**Fermi velocity, density and volume per atom of crystals that contain tin**

The data cover 8 crystals that contain tin. For each one the table gives the Fermi velocity, density and volume per atom. We calculated them with rSCAN, using GPAW 26.7.0.

| crystal | structure | mean Fermi velocity (×10⁵ m/s) | density (g/cm³) | volume per atom (Å³) |
|---|---|---|---|---|
| GeSn2 | fluorite | 9.85 | 6.2 | 27.63 |
| InSn | P3m1 | 10.12 | 7.2 | 26.82 |
| LuHgSn | half-Heusler | 6.22 | 10.3 | 26.68 |
| PtSn2 | fluorite | 9.38 | 10.5 | 22.74 |
| MnRh2Sn | Heusler | 5.92 | 10.2 | 15.39 |
| CuRh2Sn | Heusler | 5.46 | 11.0 | 14.69 |
| NiRh2Sn | Heusler | 1.84 | 10.9 | 14.56 |
| SnC | rock salt | 6.55 | 8.2 | 13.29 |

As a rule of thumb, a larger volume per atom comes with a higher Fermi velocity in this table. Some crystals do not follow it. One exception is MnRh2Sn. It has a larger volume per atom than SnC (15.39 Å³ against 13.29 Å³), but its Fermi velocity is lower (5.92 ×10⁵ m/s against 6.55 ×10⁵ m/s).